# Volume per atom and density of states near the Fermi level calculated for crystals that contain niobium

A table of 9 crystals that contain niobium is given below, with the volume per atom and density of states near the Fermi level of each. These quantities were computed with PBEsol, and SIESTA was used for the calculations.

| crystal | structure | volume per atom (Å³) | DOS within 0.2 eV of the Fermi level (states/eV per atom) |
|---|---|---|---|
| NbAgRu2 | Heusler | 15.22 | 1.25 |
| Nb2SiC | P4/mmm | 13.87 | 0.51 |
| Nb2CuRu | Cmmm | 15.05 | 0.85 |
| Ta4NbN5 | Amm2 | 10.64 | 0.05 |
| Nb4WC5 | R-3m | 10.90 | 0.43 |
| HfTaNb2N4 | P-6m2 | 10.71 | 0.18 |
| Nb5C2N3 | R-3m | 10.82 | 0.43 |
| NbCr2CN2 | P3m1 | 8.98 | 0.34 |
| Nb4W3 | R3m | 17.22 | 0.96 |

The highest density of states near the Fermi level in the table is found for NbAgRu2 (1.25 states/eV per atom), and the lowest density of states near the Fermi level for Ta4NbN5 (0.05 states/eV per atom). As a rule, crystals with a higher density of states near the Fermi level are seen to have a larger volume per atom as well, although there are exceptions.

An exception to this tendency is formed by NbAgRu2 and Nb4W3. The density of states near the Fermi level of NbAgRu2 is higher (1.25 states/eV per atom against 0.96 states/eV per atom), yet its volume per atom (15.22 Å³) is smaller than that of Nb4W3 (17.22 Å³). The 4 crystals that contain nitrogen have a mean density of states near the Fermi level of 0.25 states/eV per atom. For the others, a mean of 0.80 states/eV per atom is found.